Debye temperature and bulk modulus of crystals that contain gallium

The table below gives the Debye temperature and bulk modulus of 8 crystals that contain gallium. All values were obtained from PET-OMat-S calculations carried out in UPET.

```
crystal      structure  elastic Debye temperature (K)  bulk modulus (GPa)
TaGaCd2As4        Pmm2                         170.49                  52
Ga3InSb4         I-42m                         222.70                  42
GaInAs2          P-4m2                         261.24                  52
Al2GaInSb4       P-42m                         240.81                  46
Ga7Sb2As2P3        R3m                         313.05                  58
GaIr2Ge         P2_1/c                         281.48                 172
Y2Al4GaInN8       C2/m                         659.44                 188
Al2GaIn5Te8         C2                         152.69                  19
```

The highest bulk modulus in the table is that of Y2Al4GaInN8 (188 GPa), and the lowest is that of Al2GaIn5Te8 (19 GPa). In general, the bulk modulus tends to be higher where the Debye temperature is higher. Al2GaInSb4 and TaGaCd2As4 depart from this pattern: with 240.81 K against 170.49 K, Al2GaInSb4 has the higher Debye temperature, yet its bulk modulus of 46 GPa is lower than the 52 GPa found for TaGaCd2As4.